For 8 crystals of space group I4mm that contain oxygen we computed the density, lattice parameter a and minimum direct gap with LDA+U in SIESTA 5.4.2, and the results are collected in the table. The mean atomic mass in the table is not a result of the calculations but follows directly from the formula.

```
crystal,density (g/cm³),a (Å),mean atomic mass (u),minimum direct gap (eV)
BaCaTiO4,5.10,3.879,41.3,2.34
BaSrTiO4,5.73,3.907,48.1,2.37
BaTiPbO4,7.62,3.914,65.2,2.31
WSiO5,4.77,4.903,41.7,1.61
TiWO5,4.29,5.136,44.5,0.74
TaNbO5,4.56,5.206,50.6,1.12
HfWO5,5.57,5.248,63.2,1.32
TaSbO5,4.96,5.278,54.7,1.83
```

The minimum direct gap and the density broadly move together here. Where the minimum direct gap is larger, the density is mostly higher too. An example that breaks the trend is TaSbO5, which has a larger minimum direct gap than HfWO5 (1.83 eV and 1.32 eV) but a density that is lower (4.96 g/cm³ and 5.57 g/cm³).

A similar minimum direct gap does not mean a similar density. BaCaTiO4 and BaTiPbO4 have 2.34 eV and 2.31 eV for the minimum direct gap, but 5.10 g/cm³ and 7.62 g/cm³ for the density. The highest density belongs to BaTiPbO4 (7.62 g/cm³), the lowest density to TiWO5 (4.29 g/cm³). The 3 crystals that contain barium have a mean density of 6.15 g/cm³, the others one of 4.83 g/cm³.